The values in the table come from Hartree-Fock calculations in VASP 6.6.1 and give the cohesive energies of 8 crystals of space group I-42d. The crystal structures come from an earlier relaxation with r2SCAN. The mean atomic mass in the table is not a result of the calculations but follows from the formula.

```
crystal  cohesive energy (eV/atom)  mean atomic mass (u)
LiAlS2                        3.04                    25
LiAlO2                        4.05                    16
AgAsN2                        0.96                    53
CuBS2                         2.50                    35
NaPN2                         2.25                    20
LiBS2                         2.90                    20
AgPN2                         1.81                    42
CuPN2                         2.05                    31
```

The cohesive energy ranges from 0.96 eV/atom for AgAsN2 to 4.05 eV/atom for LiAlO2. Where the cohesive energy is higher, the mean atomic mass is mostly lower. LiAlS2 and NaPN2 go against this tendency: LiAlS2 has the higher cohesive energy (3.04 eV/atom against 2.25 eV/atom), yet its mean atomic mass is higher (25 u against 20 u). The 3 crystals that contain lithium have a mean cohesive energy of 3.33 eV/atom, the others a mean of 1.91 eV/atom.